The table lists the band gap and effective electron mass of 18 crystals that contain oxygen. I calculated all values with LAK in VASP. I took the structures from an earlier relaxation with r2SCAN.

| crystal | structure | band gap (eV) | electron mass (mₑ) |
|---|---|---|---|
| CsKPO3F | Pnma | 5.3 | 0.47 |
| Cs3KP2O6F2 | Pmn2_1 | 5.2 | 0.46 |
| Sr2TaInO6 | I4/m | 5.1 | 0.68 |
| AlAsO4 | P3_121 | 5.0 | 0.47 |
| BaGeH2O4 | I-42d | 5.0 | 0.41 |
| ZrHf2SiO8 | C222 | 4.7 | 0.86 |
| TiGeO4 | P312 | 4.6 | 2.11 |
| NaLaZr2O6 | Pmma | 4.4 | 0.79 |
| ZrSnO4 | C2 | 3.3 | 0.69 |
| NaTeHO4 | P2_1/c | 3.1 | 0.52 |
| CaTiMoO6 | P312 | 3.1 | 2.49 |
| Li2Ta2CdO7 | I4/mmm | 2.6 | 0.70 |
| HfSnCO | R3m | 2.4 | 0.87 |
| HfGeO4 | Pmmn | 2.1 | 0.33 |
| SrAl2SnO6 | I-42m | 1.7 | 0.39 |
| GaInCu2O4 | C2/m | 1.0 | 0.48 |
| MgHg7O8 | Cm | 0.4 | 0.42 |
| GaCuSiO4 | C2/m | 0.3 | 0.97 |

In this table, the effective electron mass and the band gap show no clear relation. A pair with almost equal effective electron mass is ZrHf2SiO8 and HfSnCO, at 0.86 mₑ and 0.87 mₑ. Their band gap differs clearly, at 4.7 eV and 2.4 eV. Of the crystals in the table, CaTiMoO6 has the largest effective electron mass, at 2.49 mₑ, and HfGeO4 has the smallest effective electron mass, at 0.33 mₑ.